Table of electronic permittivity and mean nearest-neighbour distance: crystals of space group P4/nmm

For 6 crystals of space group P4/nmm, electronic permittivity and mean nearest-neighbour distance were calculated with LDA in Quantum ESPRESSO, and the table gives the results.

| crystal | electronic relative permittivity | mean nearest-neighbour distance (Å) |
|---|---|---|
| KMgSb | 7.821 | 3.087 |
| BaHI | 5.007 | 2.908 |
| LaClO | 4.536 | 2.586 |
| YClO | 4.506 | 2.457 |
| CaClF | 3.255 | 2.490 |
| LiHO | 2.470 | 1.292 |

Broadly, electronic permittivity rises with mean nearest-neighbour distance. The tendency fails for CaClF and YClO: mean nearest-neighbour distance 2.490 Å against 2.457 Å, electronic permittivity 3.255 against 4.506. The crystal with the larger mean nearest-neighbour distance, CaClF, has the lower electronic permittivity.